The data set covers 7 point defects in crystals that contain tungsten. Their maximum shift of a host atom, outward shift of the neighbours and defect formation energy are computed values, from PBE+D3(BJ) calculations run in VASP.

| crystal | crystal structure | defect | max. shift of a host atom (Å) | mean outward shift of neighbours (Å) | defect formation energy (eV) |
|---|---|---|---|---|---|
| W2SeS3 | P3m1 | Se-on-S antisite (site 2 of 3), cell of 24 atoms | 0.03 | 0.0 | 0.604 |
| NbW3S8 | Pmm2 | Nb-on-W antisite (site 3 of 3), cell of 24 atoms | 0.03 | 0.0 | -0.634 |
| WMoSe2S2 | P3m1 | Se vacancy (site 4 of 4), cell of 35 atoms | 0.04 | 0.0 | 2.849 |
| W2MoSe2S4 | Cm | S vacancy (site 1 of 4), cell of 26 atoms | 0.08 | 0.0 | 3.301 |
| W3MoSe7S | P3m1 | W vacancy (site 3 of 3), cell of 35 atoms | 0.13 | 0.0 | 5.194 |
| TaWSeS3 | P3m1 | W vacancy, cell of 23 atoms | 0.13 | 0.0 | 5.241 |
| NbWSe3S | P3m1 | Nb vacancy, cell of 23 atoms | 0.14 | 0.0 | 4.828 |

There is a broad tendency for a larger maximum shift of a host atom to go with a higher defect formation energy. The Nb vacancy in NbWSe3S and the W vacancy in TaWSeS3 go against this tendency. The maximum shift of a host atom of the Nb vacancy in NbWSe3S is larger (0.14 Å compared with 0.13 Å), but its defect formation energy, at 4.828 eV, is lower than the 5.241 eV of the W vacancy in TaWSeS3. Only neutral defects are included. Their energies are for atoms exchanged with the pure elements.